The table that follows gathers 12 crystals of space group P3m1 together with their elastic constant C13 and mean nearest-neighbour distance. The values are not measured but calculated, with MACE-MPA-0 as implemented in MACE 0.3.16.

```
crystal    C13 (GPa)  mean nearest-neighbour distance (Å)
Mg3SiSe          6.2                               2.6529
MgHgSe2         27.9                               2.6386
ZnCdHgSe3       28.7                               2.5943
MgZnCd2S4       36.7                               2.4525
AlGaTlP3        49.4                               2.4109
Mg4HfGeO8       55.3                               1.9206
ScAl5N6         88.1                               1.9237
Y3Sc2AlN6       90.4                               2.3012
Co3Ir2Ru       155.1                               2.5354
Ti5NbC3N3      159.0                               2.1438
Ta3Nb4VC4      165.3                               2.1727
HfVN2          169.8                               2.1470
```

The largest mean nearest-neighbour distance in the table belongs to Mg3SiSe and the smallest to Mg4HfGeO8. A higher elastic constant C13 goes, in most cases, with a smaller mean nearest-neighbour distance. I note an exception in Ta3Nb4VC4 and Mg4HfGeO8. Although Ta3Nb4VC4 has a higher elastic constant C13 (165.3 GPa) than Mg4HfGeO8 (55.3 GPa), its mean nearest-neighbour distance of 2.1727 Å is larger than the 1.9206 Å found for Mg4HfGeO8. Calculations of this kind do not show whether all of these crystals can be made, and some of them exist only on paper.